Computed minimum direct gaps for crystals of space group I-4

I calculated the minimum direct gaps of 10 crystals of space group I-4 with LAK, using VASP 6.6.1, and collect the results in the table below. I took the crystal structures from earlier relaxations performed with r2SCAN. The mean atomic mass is given for reference and comes from the chemical formula, not from any calculation.

\begin{tabular}{lrr}
\hline
crystal & minimum direct gap (eV) & mean atomic mass (u) \\
\hline
ScAsO4 & 5.085 & 30.65 \\
Al4GaN5 & 4.711 & 24.77 \\
KLaZrTiO6 & 3.262 & 41.31 \\
Zn4SiGeO8 & 3.241 & 35.02 \\
HfZn4SiO8 & 3.241 & 42.58 \\
Al4GaP5 & 2.839 & 33.25 \\
YAlIn2N4 & 2.261 & 50.19 \\
Al4GaSb5 & 1.917 & 78.65 \\
ZnAg2GeTe4 & 0.601 & 108.02 \\
In4As2PN & 0.267 & 81.76 \\
\hline
\end{tabular}

The calculated minimum direct gap is smallest for In4As2PN, with 0.267 eV, and largest for ScAsO4, with 5.085 eV. I observe a general tendency for the mean atomic mass to be lower in crystals whose minimum direct gap is larger, with some exceptions. The trend breaks down for KLaZrTiO6 relative to Al4GaP5. Its minimum direct gap is larger, at 3.262 eV against 2.839 eV, but its mean atomic mass is higher, at 41.31 u against 33.25 u. Averaged over the 4 crystals that contain oxygen, the minimum direct gap is 3.707 eV. For the other crystals the mean is 2.099 eV.